**Computed minimum optical phonon frequency, lattice parameter a and density of crystals of space group P-4m2 that contain carbon**

The following values are calculated, not measured: minimum optical phonon frequency, lattice parameter a and density for 10 crystals of space group P-4m2 that contain carbon, obtained with PBEsol in GPAW 26.7.0.

| crystal | min. optical phonon at Γ (cm⁻¹) | a (Å) | density (g/cm³) |
|---|---|---|---|
| Si2GeC | 133 | 3.42 | 3.895 |
| SiSnC2 | 231 | 3.31 | 5.503 |
| SnPbC2 | 108 | 3.63 | 8.557 |
| GePb2C | 41 | 4.01 | 8.454 |
| ScZnAlC2 | 85 | 3.65 | 4.072 |
| HfSiC2 | 210 | 3.29 | 7.351 |
| SiPbC2 | 190 | 3.36 | 7.849 |
| GeSiC2 | 280 | 3.17 | 4.629 |
| GePbC2 | 134 | 3.45 | 8.541 |
| SiGe2C | 117 | 3.57 | 4.691 |

At the upper end of the minimum optical phonon frequency values is GeSiC2 with 280 cm⁻¹. At the lower end is GePb2C with 41 cm⁻¹. As a rule, though not without exceptions, a higher minimum optical phonon frequency goes together with a smaller lattice parameter a in this table. Compare SiSnC2 with HfSiC2. The minimum optical phonon frequency is 231 cm⁻¹ for SiSnC2 and 210 cm⁻¹ for HfSiC2, so it is higher for SiSnC2, yet the lattice parameter a of SiSnC2, 3.31 Å, is larger than the 3.29 Å of HfSiC2. For the 6 crystals that contain silicon, the minimum optical phonon frequency averages 194 cm⁻¹. The remaining crystals average 92 cm⁻¹.